### Results for crystals of space group I4/mmm: Sommerfeld coefficient and quasiparticle mass enhancement

The Sommerfeld coefficient and quasiparticle mass enhancement given here for 11 crystals of space group I4/mmm were obtained by calculation, with PBEsol+DMFT as the method and w2dynamics as the code. Structural relaxation was carried out earlier with PBEsol, and the relaxed structures served as input for these calculations. The calculations assume a paramagnet at 600 K. Unlike the other columns, the mean atomic mass comes from the formula of each crystal rather than from the calculations.

| crystal | Sommerfeld coefficient γ (mJ/(K²·mol of atoms)) | mass enhancement | mean atomic mass (u) |
|---|---|---|---|
| FeP | 11.158 | 2.284 | 43.4 |
| Co2Ni | 16.400 | 2.237 | 58.9 |
| InCo4Sn2Sb | 2.539 | 1.419 | 88.7 |
| CoPtMo2 | 2.647 | 1.282 | 111.5 |
| Co5Ni4 | 21.772 | 2.426 | 58.8 |
| LaRh2Ge2 | 1.549 | 1.055 | 98.0 |
| FeCo8 | 11.794 | 2.296 | 58.6 |
| Al3Fe4 | 21.290 | 2.983 | 43.5 |
| HfAlPd2 | 1.305 | 1.014 | 104.6 |
| Co4Pt5 | 14.486 | 2.482 | 134.6 |
| BaCo2Ge2 | 1.044 | 1.263 | 80.1 |

The largest Sommerfeld coefficient in this set belongs to Co5Ni4 (21.772 mJ/(K²·mol of atoms)), and the smallest Sommerfeld coefficient belongs to BaCo2Ge2 (1.044 mJ/(K²·mol of atoms)). The two properties tend to move together: where the quasiparticle mass enhancement is larger, the Sommerfeld coefficient is usually larger too. The tendency does not hold for FeCo8 and Co2Ni. Here the crystal with the larger quasiparticle mass enhancement is FeCo8 (2.296 against 2.237), but the Sommerfeld coefficient of FeCo8 (11.794 mJ/(K²·mol of atoms)) is smaller than that of Co2Ni (16.400 mJ/(K²·mol of atoms)). If the crystals that contain iron are taken separately, their 3 values of Sommerfeld coefficient average 14.747 mJ/(K²·mol of atoms), whereas the others average 7.718 mJ/(K²·mol of atoms).